For 13 crystals of space group I4/mmm, the maximum atomic spin moments given below were calculated with r2SCAN using VASP. The calculations start from structures that had already been relaxed with PBE+U. The mean atomic mass is not a calculated result but follows directly from the chemical formula.

| crystal | max. spin moment of an atom (μB) | mean atomic mass (u) |
|---|---|---|
| Rb4Mn3CoF12 | 4.61 | 40 |
| Rb2KMn2F7 | 4.59 | 38 |
| CsNa2Mn2F7 | 4.59 | 35 |
| Cs2MnHgF6 | 4.54 | 64 |
| Ba2FeReO6 | 3.81 | 61 |
| Rb2KMnF6 | 3.73 | 38 |
| K2NaMnF6 | 3.73 | 27 |
| SrCr2Mo2O9 | 3.34 | 38 |
| Ba2CrReO6 | 2.69 | 61 |
| CoNi6O8 | 1.61 | 36 |
| K2Y2V3O10 | 1.00 | 33 |
| Sr2CaV2O7 | 0.90 | 36 |
| Cs2CaV2O7 | 0.00 | 43 |

Of all entries, the largest maximum atomic spin moment belongs to Rb4Mn3CoF12 (4.61 μB) and the smallest maximum atomic spin moment to Cs2CaV2O7 (0.00 μB). Across the table, the mean atomic mass and the maximum atomic spin moment vary without a recognizable connection. The mean maximum atomic spin moment is 0.63 μB for the 3 crystals that contain vanadium and 3.72 μB for all other crystals in the table.

Calculations of this kind do not establish whether all of these crystals can be synthesized, and some of them exist only as theoretical structures.